**Zirconium vacancies compared by maximum shift of a host atom and outward shift of the neighbours**

This table summarises the maximum shift of a host atom and outward shift of the neighbours of 11 zirconium vacancies. The values are not measured but were calculated with PBEsol in VASP 6.6.1.

```
crystal,crystal structure,defect,max. shift of a host atom (Å),mean outward shift of neighbours (Å)
ZrHf,R-3m,"Zr vacancy, cell of 31 atoms",0.04,0.0
ZrHf3C2N2,I4/mmm,"Zr vacancy, cell of 31 atoms",0.09,0.1
ZrWN2,P-6,"Zr vacancy (6-fold site), cell of 35 atoms",0.10,0.0
ZrCuSi2,P4/nmm,"Zr vacancy, cell of 31 atoms",0.11,-0.1
Zr2Al,P6_3/mmc,"Zr vacancy (11-fold site), cell of 35 atoms",0.12,-0.1
ZrSiS,Cmme,"Zr vacancy, +1.6% biaxial strain in the (110) plane, cell of 23 atoms",0.12,0.0
ZrTiWSi6,P2,"Zr vacancy, cell of 35 atoms",0.16,-0.1
Zr4Co7Ge6,Im-3m,"Zr vacancy, cell of 33 atoms",0.16,-0.1
ZrSiO4,I4_1/amd,"Zr vacancy, cell of 35 atoms",0.18,0.1
Zr3N4,I-43d,"Zr vacancy, cell of 27 atoms",0.80,0.4
ZrS2,–,"Zr vacancy, sheet, cell of 35 atoms",1.96,-0.3
```

Within this set of crystals, the maximum shift of a host atom does not appear to depend on the outward shift of the neighbours in any systematic way. The maximum shift of a host atom is largest for the Zr vacancy in ZrS2, at 1.96 Å, and smallest for the Zr vacancy in ZrHf, at 0.04 Å.